## Crystals of two elements: shortest interatomic distance and band gap

The shortest interatomic distance and band gap shown below were not measured but calculated, with PBE+D3(BJ) in the unnamed plane-wave code, for 6 crystals of two elements.

\begin{tabular}{lrr}
\hline
crystal & shortest distance (Å) & band gap (eV) \\
\hline
BN (P6\_3/mmc) & 1.45 & 4.24 \\
HfS3 (P2\_1/m) & 2.10 & 1.03 \\
WS2 (R3m) & 2.41 & 0.91 \\
SnS (Cmcm) & 2.60 & 0.18 \\
Sb2Te3 (tetradymite) & 3.00 & 0.09 \\
Ta2C (P4/nmm) & 2.31 & 0.00 \\
\hline
\end{tabular}

In most cases, the crystal with the larger shortest interatomic distance of a pair is also the one whose band gap is smaller, so one property tends to fall as the other rises. The comparison of SnS with Ta2C goes against the trend. Although SnS has the larger shortest interatomic distance of the two, 2.60 Å rather than 2.31 Å, its band gap is larger: 0.18 eV against 0.00 eV. If we sort the table by band gap, BN comes out on top with 4.24 eV, and Ta2C sits at the bottom with 0.00 eV.